Computed minimum direct gap and lattice parameter a of crystals of space group P31m

We calculated the minimum direct gap and lattice parameter a of 11 crystals of space group P31m with LDA. The runs were done in SIESTA. The table below collects the results. These calculations do not show whether all of these crystals can be made. Some exist only on paper.

\begin{tabular}{lrr}
\hline
crystal & minimum direct gap (eV) & a (Å) \\
\hline
Zn6Te5S & 1.16 & 7.2602 \\
Zn6Te5Se & 1.16 & 7.3247 \\
SiSn5C6 & 1.86 & 6.0012 \\
Al6AsN5 & 3.10 & 5.6001 \\
Zn6Te3SeS2 & 0.36 & 7.0275 \\
MgZn2Cd3O6 & 0.31 & 5.8092 \\
Zn6TeS5 & 1.92 & 6.6664 \\
Mg3Zn3TeSe3S2 & 1.81 & 7.0408 \\
GeSn6C5 & 0.35 & 6.3521 \\
Si6GeC5 & 1.46 & 5.5366 \\
Sn3Se5S & 0.47 & 6.6107 \\
\hline
\end{tabular}

At 7.3247 Å, Zn6Te5Se shows the largest lattice parameter a of the set. Si6GeC5 shows the smallest, with 5.5366 Å. In this set, the lattice parameter a does not follow the minimum direct gap in any clear way.